# Summary of volume per atom and density in crystals of three elements

The table lists the volume per atom and density of 11 crystals of three elements, calculated with PBE in the unnamed plane-wave code. Mean atomic mass is set by the formula alone and is not a calculated quantity. PBE usually gives volumes slightly larger than measured, and so densities slightly too low.

```
crystal            volume per atom (Å³)  mean atomic mass (u)  density (g/cm³)
SiGe5Sn2 (Cm)                    26.403                    79             4.94
PrPd2Sb2 (I4/mmm)                23.217                   119             8.54
NbTeO (Cmmm)                     18.891                    79             6.93
Si3Sn2C3 (P3m1)                  16.075                    45             4.62
Zn2CdSe3 (P6_3mc)                25.549                    80             5.20
SrCu4As2 (R-3m)                  17.279                    70             6.75
CdHgS2 (R3m)                     26.444                    94             5.92
V3Al3N8 (P-6)                    12.686                    25             3.23
Cs2PdBr4 (P4/mmm)                44.813                    99             3.66
Zn2SnO4 (Pbam)                   12.037                    45             6.18
VCu3O4 (I-42m)                   11.882                    38             5.34
```

Crystals with a higher mean atomic mass tend to have a larger volume per atom as well. PrPd2Sb2 runs against this trend: its mean atomic mass is higher than that of SiGe5Sn2 (119 u against 79 u), yet its volume per atom, at 23.217 Å³, is smaller than the 26.403 Å³ of SiGe5Sn2. Of all entries, Cs2PdBr4 has the largest volume per atom, at 44.813 Å³, and VCu3O4 the smallest, at 11.882 Å³.